## Values of estimated Vickers hardness and Poisson's ratio for a set of crystals of space group P3m1 that contain nitrogen

Here are 10 crystals of space group P3m1 that contain nitrogen with their estimated Vickers hardness and Poisson's ratio, calculated with SevenNet-0 using SevenNet 0.13.0.

\begin{tabular}{lrr}
\hline
crystal & estimated Vickers hardness (GPa) & Poisson's ratio \\
\hline
In3SbAsN & 2 & 0.41 \\
GaInAsN & 4 & 0.34 \\
AlGaPN & 5 & 0.34 \\
Al2PN & 5 & 0.33 \\
Al3AsN2 & 6 & 0.34 \\
AlGa3In2N6 & 11 & 0.31 \\
AlGaInN3 & 11 & 0.30 \\
AlGa2N3 & 14 & 0.29 \\
Al2GaN3 & 15 & 0.29 \\
AlGaB2N4 & 17 & 0.31 \\
\hline
\end{tabular}

Where the Poisson's ratio is higher, the estimated Vickers hardness tends to be lower. Compare AlGaB2N4 with AlGa2N3. The Poisson's ratio of AlGaB2N4 is higher (0.31 against 0.29), and still its estimated Vickers hardness of 17 GPa is higher than that of AlGa2N3, which is 14 GPa.